Calculated densities of states near the Fermi level of crystals of three elements

The following entries cover 12 crystals of three elements. Their densities of states near the Fermi level are calculated values, obtained with vdW-DF2 in SIESTA. All structures used here had first been relaxed with r2SCAN. The mean atomic mass requires no calculation beyond the formula itself.

```
crystal   structure  DOS within 0.2 eV of the Fermi level (states/eV per atom)  mean atomic mass (u)
Ga2SbAs         R3m                                                       0.03                 84.03
GaFeCo2     Heusler                                                       0.25                 60.86
Hf2InC     P6_3/mmc                                                       0.25                120.95
LaCu3Pt2     P6/mmm                                                       0.27                119.95
ZrHfN2        P-6m2                                                       0.27                 74.43
HfNb2C3       P-3m1                                                       0.31                 66.72
ZrHfN2         R-3m                                                       0.32                 74.43
CoNiSi2        P2_1                                                       0.40                 43.45
HfMo2C3       P-3m1                                                       0.55                 67.74
ZnFeCo2     Heusler                                                       0.74                 59.77
Cu6RhIr       P-6m2                                                       0.80                 84.55
Ag6RhIr       P-6m2                                                       0.82                117.79
```

Across the table, the density of states near the Fermi level does not follow the mean atomic mass in any evident way.